**Defect formation energy, density of states near the Fermi level and maximum shift of a host atom across point defects in crystals that contain iron**

This entry records defect formation energy, density of states near the Fermi level and maximum shift of a host atom for 9 point defects in crystals that contain iron. None of the values are measured: each comes from an r2SCAN calculation in VASP.

| crystal | crystal structure | defect | defect formation energy (eV) | DOS within 0.4 eV of the Fermi level (states/eV per atom) | max. shift of a host atom (Å) |
|---|---|---|---|---|---|
| FePdSi4 | R-3m | Fe vacancy, cell of 23 atoms | 1.3 | 0.341 | 0.534 |
| LaFeSi | P4/nmm | Fe interstitial, cell of 25 atoms | 2.3 | 0.776 | 0.287 |
| Zr2Fe | I4/mcm | Fe interstitial, cell of 25 atoms | 1.1 | 0.891 | 0.264 |
| Al3Fe2 | I4/mmm | Al-on-Fe antisite, cell of 25 atoms | 0.8 | 0.458 | 0.154 |
| Fe | bcc | H interstitial, cell of 33 atoms | 0.1 | 0.725 | 0.071 |
| FeNiPt2 | P4/mmm | Fe-on-Pt antisite, cell of 32 atoms | 0.3 | 0.620 | 0.048 |
| Fe3Ni | Cu3Au type | Fe-on-Ni antisite, cell of 32 atoms | 0.3 | 0.890 | 0.018 |
| AlFe2Mo | I4/mmm | Al-on-Mo antisite, cell of 32 atoms | -0.3 | 0.602 | 0.015 |
| FeCo | CsCl type | Fe-on-Co antisite, cell of 32 atoms | -0.3 | 0.382 | 0.005 |

Sorting by density of states near the Fermi level does not bring the defect formation energy into any recognisable order here. Defect energies are given for neutral defects, with atoms exchanged with the pure elements.